**Minimum direct gaps in a set of crystals that contain aluminium**

The following table holds calculated values. It gives the minimum direct gaps for 9 crystals that contain aluminium. The calculations used PBE+rVV10L in VASP. Before these calculations, the structures were relaxed with another method. That method was PBEsol. Unlike the other columns, the mean atomic mass does not come from the calculations. It is read off the formula.

```json
[
  {"crystal": "TaAlO4", "structure": "Pc", "mean atomic mass (u)": 45.3, "minimum direct gap (eV)": 3.3},
  {"crystal": "Al2O3", "structure": "C2/m", "mean atomic mass (u)": 20.4, "minimum direct gap (eV)": 4.8},
  {"crystal": "AlInP2", "structure": "F-43m", "mean atomic mass (u)": 50.9, "minimum direct gap (eV)": 1.2},
  {"crystal": "Al2SbP", "structure": "P-4m2", "mean atomic mass (u)": 51.7, "minimum direct gap (eV)": 0.6},
  {"crystal": "YSc2AlN4", "structure": "Cm", "mean atomic mass (u)": 32.7, "minimum direct gap (eV)": 1.2},
  {"crystal": "AlGa2As3", "structure": "Imm2", "mean atomic mass (u)": 65.2, "minimum direct gap (eV)": 0.9},
  {"crystal": "LaLu2AlO6", "structure": "I4/m", "mean atomic mass (u)": 61.2, "minimum direct gap (eV)": 2.3},
  {"crystal": "GaAl3As4", "structure": "P3m1", "mean atomic mass (u)": 56.3, "minimum direct gap (eV)": 1.1},
  {"crystal": "AlGa2SbAs2", "structure": "Imm2", "mean atomic mass (u)": 73.0, "minimum direct gap (eV)": 0.4}
]
```

In most cases, the crystal with the higher mean atomic mass has the smaller minimum direct gap. Compare LaLu2AlO6 with Al2SbP. The mean atomic mass is higher for LaLu2AlO6 (61.2 u against 51.7 u). The minimum direct gap is larger for LaLu2AlO6 (2.3 eV against 0.6 eV). This runs against the tendency.